**Computed values for films with (11-20) faces that contain oxygen: electron affinity, ionisation energy and minimum direct gap**

I calculated the electron affinity, ionisation energy and minimum direct gap of 8 films with (11-20) faces that contain oxygen with PBE+D3(BJ), using CP2K 2026.2, and put the results in the table below. The structures were relaxed beforehand with PBEsol, not with the method used for these values.

| crystal | crystal structure | film | electron affinity (eV) | ionisation energy (eV) | minimum direct gap (eV) |
|---|---|---|---|---|---|
| MgZn2O3(11-20) | P3m1 | 6.5 Å | 3.907 | 5.8 | 1.863 |
| Zn3CdO4(11-20) | P3m1 | 4.9 Å | 4.521 | 5.9 | 1.379 |
| MgZn3O4(11-20) | R3m | 6.4 Å | 4.070 | 5.8 | 1.699 |
| AlGaO3(11-20) | R3c | 4.9 Å | 4.847 | 6.9 | 2.048 |
| AlBiO3(11-20) | R-3 | 10.1 Å | 3.407 | 5.9 | 2.577 |
| La2SeO2(11-20) | P-3m1 | 4.0 Å | 1.911 | 4.4 | 2.692 |
| Mg5Zn3Sn2O10(11-20) | – | 8 Å, Sn at the surface | 2.562 | 5.0 | 2.632 |
| MgZnO2(11-20) | R3m | 9.7 Å | 3.710 | 5.6 | 1.979 |

The ionisation energy ranges from 4.4 eV for La2SeO2(11-20) up to 6.9 eV for AlGaO3(11-20). I see a tendency for a higher ionisation energy to come with a larger electron affinity, with a few entries that don't follow it. One case that doesn't fit is AlBiO3(11-20) compared with MgZn2O3(11-20). The ionisation energy of AlBiO3(11-20) is 5.9 eV and that of MgZn2O3(11-20) is 5.8 eV, but the electron affinity of AlBiO3(11-20) (3.407 eV) is smaller than the 3.907 eV of MgZn2O3(11-20).